Using PET-MAD-S 1.6+D3(BJ) as implemented in UPET 0.3.1, we computed the Poisson's ratio, mean nearest-neighbour distance and elastic constant C33 of 12 crystals of space group R3m that contain tellurium, and the table shows them side by side.

| crystal | Poisson's ratio | mean nearest-neighbour distance (Å) | C33 (GPa) |
|---|---|---|---|
| BiSb3Te5Se | 0.249 | 3.0012 | 38.96 |
| BiSbTeSe2 | 0.276 | 2.8957 | 43.03 |
| Cd3Hg2Te5 | 0.386 | 2.8209 | 64.02 |
| In2TeSe | 0.273 | 2.7423 | 37.19 |
| MgHgTeSe | 0.351 | 2.6836 | 69.97 |
| In4TeSe2S | 0.275 | 2.6655 | 39.28 |
| ZnCd4Te3Se2 | 0.347 | 2.6542 | 78.45 |
| MoTeSe | 0.204 | 2.5975 | 51.26 |
| GaTlGe2Te2 | 0.259 | 2.5966 | 47.97 |
| Al2TeSe | 0.232 | 2.5457 | 28.49 |
| Ga2TeSe | 0.234 | 2.4975 | 33.97 |
| Zn2TeSe | 0.294 | 2.4907 | 104.50 |

MoTeSe has the lowest Poisson's ratio in the set, 0.204, while that of Cd3Hg2Te5 is the highest, at 0.386. Where the elastic constant C33 is higher, the Poisson's ratio is usually higher too. One pair that goes against it is MoTeSe and In2TeSe. Although MoTeSe has the higher elastic constant C33, 51.26 GPa compared with 37.19 GPa, its Poisson's ratio of 0.204 is lower than the 0.273 of In2TeSe. Down a group, the Poisson's ratio grows at each step in this series: Al2TeSe 0.232, Ga2TeSe 0.234, In2TeSe 0.273.